# Mean nearest-neighbour distance and density of crystals that contain vanadium

For 10 crystals that contain vanadium, the mean nearest-neighbour distance and density were calculated with MACE-MPA-0. The calculations were run in MACE 0.3.16, and the results are collected in the table below. Mean atomic masses are taken from the formula of each crystal. Whether each of these crystals can actually be made is not shown by such calculations. Some are known only on paper.

| crystal | mean atomic mass (u) | mean nearest-neighbour distance (Å) | density (g/cm³) |
|---|---|---|---|
| VMnAlC (P-6m2) | 36 | 2.1582 | 5.186 |
| HfV (WC type) | 115 | 2.8668 | 10.555 |
| TaVSiC (R3m) | 68 | 2.2226 | 8.678 |
| Ti5V3O16 (P1) | 27 | 1.8641 | 4.072 |
| V2O3 (Pnma) | 30 | 2.0244 | 4.974 |
| TaVCo4 (F-43m) | 78 | 2.4833 | 10.535 |
| YV2InO8 (I-4) | 36 | 1.8531 | 5.031 |
| VBeAg2Se4 (I-4) | 74 | 2.3823 | 5.196 |
| TiVMoN3 (Imm2) | 39 | 2.0627 | 6.962 |
| V3AlC2 (P6_3/mmc) | 34 | 2.1323 | 5.158 |

- In general, the mean nearest-neighbour distance rises with the density, though not in every case.
- TiVMoN3 and VMnAlC run against this tendency. TiVMoN3 has the higher density (6.962 g/cm³ against 5.186 g/cm³), yet its mean nearest-neighbour distance is smaller (2.0627 Å against 2.1582 Å).
- The mean nearest-neighbour distance ranges from 1.8531 Å for YV2InO8 to 2.8668 Å for HfV.